## Formation energies of crystals that contain cobalt from calculation

The formation energies in this table belong to 13 crystals that contain cobalt and result from calculations with PBE in SIESTA 5.4.2. The formula alone fixes the mean atomic mass, so this column does not come from the calculations.

| crystal | formation energy (eV/atom) | mean atomic mass (u) |
|---|---|---|
| CoNiIrRuSi8 (P2/m) | -0.36 | 52.97 |
| Fe2CoSi (P4/mmm) | -0.28 | 49.68 |
| CoNiSi (Pmn2_1) | -0.49 | 48.57 |
| CoNi2Si6 (P-3m1) | -0.38 | 38.31 |
| LiCoAs (P4/nmm) | -0.43 | 46.93 |
| Mn3Co3N8 (R-3m) | -0.06 | 32.40 |
| CoH3 (R-3c) | 0.24 | 15.49 |
| Al5CoNiPt2Ru (Amm2) | -0.79 | 74.38 |
| Co3Ni2Si10 (I4/mmm) | -0.42 | 38.34 |
| CaCo2Ge2 (I4/mmm) | -0.42 | 60.64 |
| CoIrRu2 (I4/mmm) | 0.08 | 113.32 |
| FeCoNi (Pmc2_1) | 0.02 | 57.82 |
| Co2NiRuSi8 (P2/m) | -0.35 | 41.86 |

CoH3 has the highest formation energy in the table, 0.24 eV/atom, and Al5CoNiPt2Ru has the lowest, -0.79 eV/atom. The mean atomic mass and the formation energy show no clear relation in this table.

These calculations do not tell us whether all of these crystals can be made. Some of them exist only on paper.